**On the net spin moment per atom and formation energy of crystals of space group C2/m**

In this section we turn to 10 crystals of space group C2/m, whose net spin moment per atom and formation energy were calculated with PBEsol using GPAW and are set out in the table below. The mean atomic mass is listed alongside the calculated values, although it follows simply from the composition given by the formula.

| crystal | mean atomic mass (u) | net moment per atom (μB) | formation energy (eV/atom) |
|---|---|---|---|
| Co3Ni2 | 58.84 | 1.243 | -0.0014 |
| Co2Cu2Ag | 70.57 | 0.663 | 0.2728 |
| Cr2CuO3 | 35.92 | 0.166 | -1.1789 |
| Au4Mo | 176.77 | 0.000 | 0.2499 |
| Cr2CuS4 | 42.25 | 0.287 | -0.6037 |
| Co3Ni | 58.87 | 1.364 | 0.0134 |
| CoCu5 | 62.78 | 0.228 | 0.1154 |
| CoNi2Sn2S2 | 68.27 | 0.135 | -0.4439 |
| MnH4Cl2O2 | 17.99 | 0.556 | -1.0760 |
| Co2NiSn2S2 | 68.30 | 0.003 | -0.4400 |

The formation energy broadly follows the mean atomic mass, so that crystals whose mean atomic mass is higher tend to have a formation energy that is higher too. The tendency does not hold everywhere. Compared with Co3Ni2, CoNi2Sn2S2 has the higher mean atomic mass (68.27 u against 58.84 u) but a formation energy that is lower, -0.4439 eV/atom against -0.0014 eV/atom. Among the 6 crystals that contain cobalt, the formation energy is -0.0806 eV/atom on average, while the remaining crystals give a mean of -0.6522 eV/atom. Of the crystals listed, Co2Cu2Ag has the highest formation energy, 0.2728 eV/atom, and Cr2CuO3 the lowest, at -1.1789 eV/atom.